The table below covers 7 crystals of space group I-4 and gives the Debye temperature, longitudinal speed of sound and maximum zone-centre phonon frequency without LO shift of each. PET-OMAD-S+D3(BJ) calculations in UPET supply every value.

| crystal | elastic Debye temperature (K) | longitudinal speed of sound (km/s) | max. phonon at Γ, no LO shift (cm⁻¹) |
|---|---|---|---|
| Zn2SiGeSb4 | 246.7 | 4.1 | 343 |
| Zn2SiGeAs4 | 334.8 | 5.0 | 392 |
| Zn2SiGeP4 | 446.7 | 6.3 | 480 |
| InPS4 | 275.4 | 4.1 | 546 |
| LiAlSi2N4 | 943.2 | 10.4 | 872 |
| NaAlSi2N4 | 742.9 | 9.4 | 872 |
| SiGe5N8 | 645.9 | 7.9 | 879 |

Zn2SiGeSb4 shows the lowest maximum zone-centre phonon frequency without LO shift (343 cm⁻¹), while SiGe5N8 shows the highest (879 cm⁻¹). The data show a tendency for the Debye temperature to follow the maximum zone-centre phonon frequency without LO shift, so crystals with a higher maximum zone-centre phonon frequency without LO shift mostly show a higher Debye temperature. Compare SiGe5N8 with LiAlSi2N4: SiGe5N8 has a higher maximum zone-centre phonon frequency without LO shift (879 cm⁻¹ against 872 cm⁻¹), and still its Debye temperature is lower (645.9 K against 943.2 K).